The table lists ionisation energy, minimum direct gap and electron affinity for 11 films that contain cadmium, all computed with PBEsol in SIESTA 5.4.2. Geometries come from an earlier relaxation with PBE.

| crystal | crystal structure | film | ionisation energy (eV) | minimum direct gap (eV) | electron affinity (eV) |
|---|---|---|---|---|---|
| Zn4CdSeS4(11-20) | R3m | 3.9 Å | 6.3 | 2.947 | 3.31 |
| ZnCd4Te5(100) | Imm2 | 6.9 Å | 5.3 | 1.651 | 3.61 |
| CdTe(10-10) | P3_221 | 9.3 Å | 5.0 | 0.650 | 4.39 |
| CdS(11-20) | wurtzite | 4.2 Å | 6.2 | 2.577 | 3.67 |
| ZnCdSeS(11-20) | P3m1 | 8.2 Å | 6.0 | 1.964 | 4.01 |
| SrCd2Sb2(11-20) | P-3m1 | 7.2 Å | 3.9 | 0.454 | 3.45 |
| CdPb2As2(100) | Cmc2_1 | 6.7 Å | 4.0 | 0.267 | 3.79 |
| Zn4CdTeS4(010) | R3m | 4.0 Å | 6.0 | 2.817 | 3.20 |
| CdHgAsI(11-20) | R3m | 4.6 Å | 5.5 | 2.408 | 3.31 |
| Zn4CdSe5(100) | I-4m2 | 8.2 Å | 5.8 | 1.782 | 4.01 |
| Mg3CdO4(010) | C2/m | 7.7 Å | 4.4 | 0.772 | 3.58 |

Crystals with a higher ionisation energy mostly have a larger minimum direct gap too. An exception: CdTe(10-10) has a higher ionisation energy than Mg3CdO4(010) (5.0 eV, 4.4 eV), and still its minimum direct gap is smaller (0.650 eV, 0.772 eV). Zn4CdSeS4(11-20) has the highest ionisation energy (6.3 eV), SrCd2Sb2(11-20) the lowest (3.9 eV). The 4 crystals that contain sulfur have a mean ionisation energy of 6.1 eV, the others 4.8 eV.